### Maximum shift of a host atom and gap between filled and empty levels for a set of point defects in crystals that contain zirconium

The table below lists the maximum shift of a host atom and gap between filled and empty levels of 15 point defects in crystals that contain zirconium, as calculated with PBEsol in VASP.

| crystal | crystal structure | defect | max. shift of a host atom (Å) | gap between filled and empty levels (eV) |
|---|---|---|---|---|
| Ba2ZrSnO6 | I4/m | Zr-on-Ba antisite, cell of 30 atoms | 1.660 | 1.6 |
| BaZr2PbO6 | Amm2 | O vacancy (site 4 of 4), cell of 29 atoms | 0.881 | 1.5 |
| ZrTi2Pb3O9 | Pm | Zr-on-Pb antisite (4-fold site), cell of 30 atoms | 0.846 | 0.0 |
| Sr2ZrHfO6 | C2/m | O interstitial, cell of 31 atoms | 0.843 | 3.8 |
| ZrTiPb2O6 | Amm2 | Pb vacancy, cell of 29 atoms | 0.736 | 0.9 |
| ZrWBi2O8 | C2 | Bi vacancy (site 2 of 2), cell of 23 atoms | 0.577 | 0.0 |
| Zr2SiGeO8 | P-4m2 | O vacancy (next to 1 Ge and 1 Zr), cell of 23 atoms | 0.414 | 3.7 |
| ZrHfTe2Se2 | P2/m | Se vacancy, cell of 23 atoms | 0.363 | 0.0 |
| ZrSiO4 | I4_1/a | O vacancy, cell of 23 atoms | 0.213 | 2.2 |
| ZrSi3O8 | Cmmm | O vacancy (next to 3 Si), cell of 23 atoms | 0.147 | 1.1 |
| Sr2Zr7O16 | R-3 | O vacancy (site 1 of 4), cell of 24 atoms | 0.096 | 0.6 |
| Zr3HfSi4S4 | I4mm | Si vacancy, cell of 23 atoms | 0.076 | 0.0 |
| ZrHf2SnO8 | Pmmm | O vacancy (next to 3 Hf), cell of 23 atoms | 0.046 | 0.0 |
| Zr2HfTiO8 | I-4 | Hf-on-Zr antisite (8-fold site), cell of 24 atoms | 0.021 | 3.4 |
| Zr3HfO8 | I-42m | Hf-on-Zr antisite (site 1 of 2), cell of 24 atoms | 0.016 | 4.1 |

The largest maximum shift of a host atom in the table belongs to the Zr-on-Ba antisite in Ba2ZrSnO6 (1.660 Å), the smallest to the Hf-on-Zr antisite in Zr3HfO8 (0.016 Å). In this table, the maximum shift of a host atom and the gap between filled and empty levels show no clear relation to each other. For the Zr-on-Pb antisite in ZrTi2Pb3O9 and the O interstitial in Sr2ZrHfO6, the maximum shifts of a host atom are nearly equal (0.846 Å, 0.843 Å), whereas the gaps between filled and empty levels, 0.0 eV and 3.8 eV, differ markedly.